## Crystals that contain sulfur compared by densities of states near the Fermi level

For 9 crystals that contain sulfur, the table gives densities of states near the Fermi level. The values come from PBEsol calculations that I run in Quantum ESPRESSO 7.5. For the structures, I rely on relaxations done with PBE+D3(BJ) before the present calculations. The mean atomic mass is not a calculated result. It follows from the formula alone.

| crystal | structure | mean atomic mass (u) | DOS within 0.2 eV of the Fermi level (states/eV per atom) |
|---|---|---|---|
| ZnSiS3 | R3m | 37.9 | 0.23 |
| VS2 | P6_3/mmc | 38.4 | 0.73 |
| TiMoS4 | Cm | 45.3 | 0.58 |
| VMoS4 | P-6m2 | 45.9 | 0.33 |
| TaMoS4 | P-6m2 | 67.5 | 0.39 |
| NbMoSe3S | P3m1 | 76.3 | 0.48 |
| VWTeS3 | P3m1 | 76.4 | 0.46 |
| ReWTeS3 | P3m1 | 99.0 | 0.49 |
| HfPtSe3S | P3m1 | 107.1 | 0.11 |

In this table, the density of states near the Fermi level does not follow the mean atomic mass in any clear way. The density of states near the Fermi level is highest for VS2, at 0.73 states/eV per atom, and lowest for HfPtSe3S, at 0.11 states/eV per atom. Nearly the same mean atomic mass, 37.9 u for ZnSiS3 and 38.4 u for VS2, comes here with clearly different values of density of states near the Fermi level: 0.23 states/eV per atom and 0.73 states/eV per atom.